Bulk modulus and elastic constant C44 across crystals that contain ruthenium

For 10 crystals that contain ruthenium, the bulk modulus and elastic constant C44 below were calculated with r2SCAN in the unnamed code. Whether every crystal listed can be made is not settled by these calculations. Some are known only on paper.

```
crystal	bulk modulus (GPa)	C44 (GPa)
RuGe (P2_13)	186	123.56
LaGaRu (P4/nmm)	63	9.66
Ca2AlRuO6 (Fm-3m)	193	106.58
Sr2FeRuO6 (Fm-3m)	170	92.88
TiTaAlRu (P4mm)	159	76.52
NiRuSi (half-Heusler)	210	5.62
TiAlRuW (F-43m)	208	88.52
Al2NiRu (Heusler)	199	129.31
Al6Ni3PtRu2 (P4/mmm)	192	110.24
Ti2CuRu (P4/mmm)	180	71.09
```

There is no evident relation between elastic constant C44 and bulk modulus in these data. The elastic constant C44 is highest for Al2NiRu (129.31 GPa) and lowest for NiRuSi (5.62 GPa).